## Crystals of space group P3m1 that contain germanium: elastic constant C13 and lattice parameter a

Below are 8 crystals of space group P3m1 that contain germanium with their elastic constant C13 and lattice parameter a. The values come from r2SCAN calculations run in the unnamed plane-wave code.

```
crystal,C13 (GPa),a (Å)
TaWGe,160,3.21
TiMoGe,137,3.15
MgGeN2,67,3.21
Si4GeSn,34,4.01
SiGe7,25,3.98
GeSnPb4,24,4.71
Ge11Pb,23,4.06
Ge11Sn,23,4.05
```

As a rule here, the lattice parameter a is smaller in crystals whose elastic constant C13 is higher. Not every crystal fits. GeSnPb4 has the higher elastic constant C13 (24 GPa, against 23 GPa for Ge11Sn) but the larger lattice parameter a (4.71 Å, against 4.05 Å). Splitting the table helps here. The 3 crystals that contain tin have a mean elastic constant C13 of 27 GPa, the others one of 82 GPa.